Table of formation energy and lattice parameter c for crystals of space group Amm2 that contain silver

Here are formation energy and lattice parameter c for 8 crystals of space group Amm2 that contain silver. The calculations used PBE and were carried out in SIESTA 5.4.2.

| crystal | formation energy (eV/atom) | c (Å) |
|---|---|---|
| Ti4Cu3Ag | −0.094 | 12.1715 |
| Ni2Cu3Ag | 0.127 | 11.0625 |
| NiAgO4 | −0.024 | 10.7403 |
| CoAgO4 | −0.115 | 10.9321 |
| CuAgO4 | 0.207 | 10.1353 |
| CoAgB2 | 0.302 | 8.9193 |
| Ca2AgSn | −0.492 | 11.9444 |
| YVCoAg | 0.239 | 10.6286 |

Where the formation energy is higher, the lattice parameter c is usually smaller. Compare Ti4Cu3Ag with CoAgO4. The formation energy of Ti4Cu3Ag, −0.094 eV/atom, is higher than the −0.115 eV/atom of CoAgO4. The lattice parameter c of Ti4Cu3Ag, 12.1715 Å, is larger than the 10.9321 Å of CoAgO4. This goes against the tendency.